**Comparison of sheets that contain phosphorus by energy above the bulk, layer spacing and density of states near the Fermi level**

The table lists energy above the bulk, layer spacing and density of states near the Fermi level for 8 sheets that contain phosphorus, calculated with PBE+D3(BJ) in VASP.

| crystal | form | energy above the bulk (J/m²) | layer spacing (Å) | DOS within 0.2 eV of the Fermi level (states/eV per atom) |
|---|---|---|---|---|
| PtPI | 2 layers | 0.81 | 5.4011 | 0.42 |
| MoPI | 5 layers | 1.32 | 6.2025 | 0.34 |
| WPI | 2 layers | 1.42 | 6.2454 | 0.50 |
| HfPbPN | 2 layers | 0.73 | 7.2889 | 0.37 |
| ScNbPS2 | 3 layers | 0.57 | 8.7678 | 0.44 |
| TaPbPCl | 2 layers | 0.37 | 9.5144 | 0.35 |
| ScNbPTe2 | 3 layers | 0.63 | 9.6935 | 0.70 |
| TaPC2 | 2 layers | 0.47 | 12.5619 | 0.26 |

The largest layer spacing belongs to TaPC2 (12.5619 Å), the smallest to PtPI (5.4011 Å). Crystals with a larger layer spacing tend to have a lower energy above the bulk. Not every pair follows the rule. The layer spacing of WPI is larger than that of PtPI, 6.2454 Å against 5.4011 Å, yet its energy above the bulk, 1.42 J/m², is higher than that of PtPI, 0.81 J/m². The 3 crystals that contain iodine have a mean layer spacing of 5.9497 Å, the rest 9.5653 Å.